The table below collects the elastic constant C33, estimated Vickers hardness and elastic constant C12 for 9 crystals of four elements, computed with PET-OMAD-S in UPET.

| crystal | structure | C33 (GPa) | estimated Vickers hardness (GPa) | C12 (GPa) |
|---|---|---|---|---|
| AlGaInN3 | P3m1 | 350 | 11.85 | 104.91 |
| Ga3InB2P6 | P3m1 | 233 | 7.40 | 59.28 |
| Al2BAsP2 | I-4m2 | 173 | 7.30 | 48.42 |
| Al3InAs2N2 | P-4m2 | 120 | 5.90 | 88.76 |
| Al3AsPN | P3m1 | 208 | 5.49 | 66.44 |
| Al2BSb2As | P3m1 | 150 | 5.20 | 40.06 |
| Al4SbAs2P | R3m | 130 | 5.02 | 43.26 |
| AlGa2InAs4 | P-4m2 | 90 | 4.78 | 26.40 |
| AlIn4BP6 | P3m1 | 160 | 4.31 | 57.92 |

- There's a trend here: go to a higher elastic constant C12 and the estimated Vickers hardness tends to be higher too.
- One exception is AlIn4BP6 against Al2BSb2As: AlIn4BP6 has the higher elastic constant C12 (57.92 GPa against 40.06 GPa), yet its estimated Vickers hardness is lower, 4.31 GPa against 5.20 GPa.
- If we look down the elastic constant C12 column, AlGaInN3 has the highest elastic constant C12, 104.91 GPa, while AlGa2InAs4 has the lowest elastic constant C12, 26.40 GPa.